Below are the band gap, density and transverse speed of sound of 9 crystals that contain germanium. Every value was computed with PBEsol using GPAW.

| crystal | band gap (eV) | density (g/cm³) | transverse speed of sound (km/s) |
|---|---|---|---|
| SiGe4Sn3 (P-43m) | 0.0 | 5.28 | 2.598 |
| Si3Ge3SnC (Cm) | 0.0 | 4.62 | 3.541 |
| NiGe (CsCl type) | 0.0 | 8.67 | 1.388 |
| Si2Ge3Sn (P3m1) | 0.0 | 4.59 | 3.070 |
| Mg4SiGe (P4/mmm) | 0.0 | 2.57 | 4.104 |
| Ge4Te3Se (Pm) | 0.2 | 6.20 | 2.293 |
| Ga4SiGeSe2 (I-4) | 0.6 | 4.73 | 2.616 |
| TiPdGe (half-Heusler) | 0.7 | 7.39 | 2.741 |
| Zr3HfPt4Ge4 (P-43m) | 1.2 | 11.01 | 2.438 |

Crystals with a higher density mostly show a lower transverse speed of sound, with some exceptions. This does not hold for TiPdGe and SiGe4Sn3. The density of TiPdGe is higher (7.39 g/cm³ against 5.28 g/cm³), but its transverse speed of sound of 2.741 km/s is higher than the 2.598 km/s of SiGe4Sn3. Mg4SiGe has the highest transverse speed of sound in the table, at 4.104 km/s, while NiGe has the lowest transverse speed of sound, at 1.388 km/s. Band gaps calculated with PBEsol are usually smaller than measured ones.